### Crystals of space group R32 that contain sulfur: lattice parameter a and density

We calculated the lattice parameter a and density of 7 crystals of space group R32 that contain sulfur with PBEsol, using VASP. The results are collected in the table. The column for mean atomic mass came from the formula alone, not from the calculations.

| crystal | mean atomic mass (u) | a (Å) | density (g/cm³) |
|---|---|---|---|
| Fe4Se3S3 | 56 | 5.79 | 6.36 |
| CsLiNb2S6 | 52 | 6.67 | 4.05 |
| Ni3S2 | 48 | 5.64 | 6.20 |
| RbLiNb2S6 | 47 | 6.62 | 3.75 |
| Na2Nb3S6 | 47 | 5.79 | 4.11 |
| KLiNb2S6 | 42 | 6.59 | 3.43 |
| NaLiNb2S6 | 41 | 6.52 | 3.41 |

There was a general trend in the table for the mean atomic mass to be higher when the density was higher. Comparing Ni3S2 with CsLiNb2S6 gave an exception. Ni3S2 had a higher density, 6.20 g/cm³ against 4.05 g/cm³, and still a mean atomic mass that was lower, 48 u against 52 u. For CsLiNb2S6 the mean atomic mass was higher than for Ni3S2, yet the density was lower. This followed from the volume per atom, which was 21.239 Å³ for CsLiNb2S6 and 12.858 Å³ for Ni3S2. In the series NaLiNb2S6 3.41 g/cm³, KLiNb2S6 3.43 g/cm³, RbLiNb2S6 3.75 g/cm³, CsLiNb2S6 4.05 g/cm³, where one element moved down its group, the density increased at every step.

The calculations did not establish that every crystal here can be made. Several are so far only on paper.